For 7 point defects in crystals that contain silicon, we calculated the maximum atomic spin moment and gap between filled and empty levels with r2SCAN+D3(BJ), running the unnamed code. Here is what came out. For the geometry, we relied on structures relaxed earlier with PBEsol.

```
crystal,crystal structure,defect,max. spin moment of an atom (μB),gap between filled and empty levels (eV)
Y2SiGeO7,Cm,"Si vacancy, cell of 54 atoms",1.091,1.492
Si2N2O,Cmc2_1,"N vacancy, cell of 29 atoms",0.055,1.353
ThHfSi2O8,I-4m2,"F-doped, cell of 36 atoms",0.233,0.771
Mg2HfSiO6,R3,"Sb-doped, cell of 40 atoms",0.155,0.676
SiGeO4,C222_1,"Al-doped, cell of 24 atoms",0.175,0.166
SiGe3Sn2N8,Cm,"Sn vacancy (4-fold site), cell of 27 atoms",0.635,0.059
SiGeSn2O8,P2,"Al-doped, cell of 48 atoms",0.104,0.000
```

The maximum atomic spin moment ranges from 0.055 μB for the N vacancy in Si2N2O up to 1.091 μB for the Si vacancy in Y2SiGeO7. As far as this table goes, the gap between filled and empty levels and the maximum atomic spin moment look unrelated.